Computed mean nearest-neighbour distance and shear modulus of crystals of space group P4/nmm

This entry collects the mean nearest-neighbour distance and shear modulus of 13 crystals of space group P4/nmm. All values come from MACE-MPA-0 calculations run in MACE.

```
crystal	mean nearest-neighbour distance (Å)	shear modulus (GPa)
LaAgBiSb	3.103	29.4
CaScSi	2.918	29.2
NbAu	2.870	35.2
RbCuAgBr4	2.721	9.6
BaMgAsCl	2.696	6.5
LaAlPt2Si	2.661	26.9
LaFePS	2.546	40.2
FeRu	2.540	123.8
TiNiSi	2.433	73.5
CeAsO	2.364	60.5
BaSrTiRuO6	2.152	77.7
LaTiAlPbO6	2.088	100.8
TaPO5	1.621	68.7
```

The mean nearest-neighbour distance ranges from 1.621 Å for TaPO5 to 3.103 Å for LaAgBiSb. Sorting the table by mean nearest-neighbour distance shows the shear modulus changing in the opposite direction in most cases, if not in all. Among the crystals that break the pattern are LaAgBiSb and BaMgAsCl, where a larger mean nearest-neighbour distance for LaAgBiSb (3.103 Å against 2.696 Å) goes with a higher shear modulus (29.4 GPa against 6.5 GPa). A near match in mean nearest-neighbour distance (2.546 Å for LaFePS, 2.540 Å for FeRu) does not carry over to the shear modulus, which is 40.2 GPa for LaFePS and 123.8 GPa for FeRu.